**Results for crystals of three elements: volumes per atom**

Below are calculated values for 14 crystals of three elements. The table gives the volumes per atom, computed with revPBE in VASP. The formula alone gives the mean atomic mass. No calculation was needed for it.

```
crystal          structure  mean atomic mass (u)  volume per atom (Å³)
Li2RuN2              P-3m1                    29                   9.2
GdVH3     cubic perovskite                    42                  10.1
BPO4                   I-4                    18                  11.3
BaTiO3                P4mm                    47                  14.0
Ti3AlC               Pm-3m                    37                  14.8
Li2FeS2              P-3m1                    27                  15.7
LaIrSi3               I4mm                    83                  18.5
SrMn2P2              P-3m1                    52                  18.8
BaNi2P2             I4/mmm                    63                  19.1
NaBe2Se2             P-6m2                    40                  19.3
SrCu2As2            I4/mmm                    73                  20.0
SrAuSi3               I4mm                    74                  20.1
CaSi2Sb2             P-3m1                    68                  25.8
CaCuBr              P4/nmm                    61                  27.6
```

The volume per atom ranges from 9.2 Å³ for Li2RuN2 to 27.6 Å³ for CaCuBr. Crystals with a larger volume per atom mostly have a higher mean atomic mass as well. An exception to the trend: CaCuBr has a larger volume per atom than LaIrSi3 (27.6 Å³ against 18.5 Å³), but a lower mean atomic mass (61 u against 83 u). Li2FeS2 and GdVH3 also break the trend. Li2FeS2 has the larger volume per atom (15.7 Å³ against 10.1 Å³), but its mean atomic mass is lower (27 u against 42 u). Of the crystals in the table, 3 contain silicon. They average 21.5 Å³ in volume per atom. The remaining crystals average 16.4 Å³.